## Results for films with (001) faces: work function and density of states near the Fermi level

The table lists the work function and density of states near the Fermi level of 18 films with (001) faces, calculated with r2SCAN+rVV10 in VASP. Prior to these calculations, all structures were relaxed with PBE.

| crystal | crystal structure | film | work function (eV) | DOS within 0.2 eV of the Fermi level (states/eV per atom) |
|---|---|---|---|---|
| YS(001) | rock salt | 8.3 Å | 2.31 | 0.32 |
| Zr2HfCN2(001) | Immm | 14.7 Å | 2.45 | 0.34 |
| NiSi(001) | Pnma | 5.6 Å | 4.47 | 0.63 |
| SrSi(001) | Cmcm | 8.1 Å | 3.05 | 0.61 |
| TiAl2(001) | I4_1/amd | 18.2 Å | 4.39 | 0.42 |
| Al2Cu(001) | C2/m | 18.0 Å | 4.24 | 0.33 |
| Zr2TiN3(001) | I4/mmm | 6.8 Å | 2.06 | 0.42 |
| NiCu4(001) | C2/m | 10.9 Å | 4.51 | 0.47 |
| Nb5Fe2(001) | – | 12 Å, Fe at the surface | 4.34 | 1.03 |
| Fe4Co(001) | I4/mmm | 7.1 Å | 3.84 | 1.07 |
| Ta2NbSi6(001) | C222 | 13.2 Å | 4.26 | 0.63 |
| PdGe(001) | – | 10 Å, Ge at the surface | 4.70 | 0.50 |
| NiB(001) | Cmcm | 6.0 Å | 5.26 | 0.33 |
| WSiGe(001) | Cmcm | 11.6 Å | 4.45 | 0.56 |
| TiVSi4(001) | P2/c | 8.1 Å | 4.23 | 0.58 |
| HfTa2C3(001) | Immm | 9.6 Å | 4.39 | 0.34 |
| NiSb2(001) | Pnnm | 9.7 Å | 4.76 | 0.49 |
| VPt2(001) | – | 13 Å, Pt at the surface | 5.32 | 1.10 |

Among the listed crystals, the work function of VPt2(001) is largest and that of Zr2TiN3(001) is smallest, with 5.32 eV and 2.06 eV respectively. In this table, the density of states near the Fermi level does not follow the work function in any clear way.